### On the mean nearest-neighbour distance and density of crystals of space group P1

For 11 crystals of space group P1, the table gives the mean nearest-neighbour distance and density as calculated with PBEsol in CP2K.

<table>
<tr><th>crystal</th><th>mean nearest-neighbour distance (Å)</th><th>density (g/cm³)</th></tr>
<tr><td>K2H4BrCl5O2</td><td>1.768</td><td>1.77</td></tr>
<tr><td>Ga7Sb3As2P2</td><td>2.455</td><td>5.12</td></tr>
<tr><td>Si3GeN4O2</td><td>1.692</td><td>3.25</td></tr>
<tr><td>Cd2SiGeAsP3</td><td>2.363</td><td>4.52</td></tr>
<tr><td>SiGe3N4O2</td><td>1.749</td><td>4.08</td></tr>
<tr><td>TiSi2GeN4O2</td><td>1.725</td><td>3.28</td></tr>
<tr><td>ScAlGa2In4O12</td><td>1.951</td><td>5.84</td></tr>
<tr><td>Si3Ge5SnPb</td><td>2.484</td><td>5.11</td></tr>
<tr><td>AuPtGe7Sn</td><td>2.648</td><td>8.59</td></tr>
<tr><td>GaInAg2TeSe3</td><td>2.540</td><td>5.72</td></tr>
<tr><td>Ba4Si3GeO12</td><td>1.858</td><td>4.51</td></tr>
</table>

Of the crystals in the table, AuPtGe7Sn has the highest density, 8.59 g/cm³, and K2H4BrCl5O2 the lowest density, 1.77 g/cm³. The mean nearest-neighbour distance and the density mostly rise together: crystals with a larger mean nearest-neighbour distance usually show a higher density. Si3Ge5SnPb and ScAlGa2In4O12 depart from this pattern. The mean nearest-neighbour distance is larger for Si3Ge5SnPb (2.484 Å) than for ScAlGa2In4O12 (1.951 Å), yet the density of Si3Ge5SnPb, at 5.11 g/cm³, is lower than the 5.84 g/cm³ found for ScAlGa2In4O12. The mean density is 3.79 g/cm³ for the 6 crystals that contain oxygen and 5.81 g/cm³ for the others.